Using optB86b-vdW calculations run in VASP 6.6.1, the mean nearest-neighbour distance and band gap were determined for 7 crystals of space group P-6m2. The results are shown below.

| crystal | mean nearest-neighbour distance (Å) | band gap (eV) |
|---|---|---|
| NbWS4 | 2.45 | 0.00 |
| In2Ni3Sn | 2.62 | 0.00 |
| Zr5C2N3 | 2.33 | 0.00 |
| InSe | 2.67 | 0.22 |
| AlBN2 | 1.66 | 2.20 |
| AlB3N4 | 1.57 | 2.34 |
| BN | 1.45 | 4.31 |

Sorting the crystals by mean nearest-neighbour distance reveals a general tendency for the band gap to be smaller where the mean nearest-neighbour distance is larger. The trend does not hold for every pair. For InSe the mean nearest-neighbour distance is 2.67 Å, larger than the 2.45 Å of NbWS4, but the band gap of InSe is 0.22 eV, which is larger than the 0.00 eV found for NbWS4.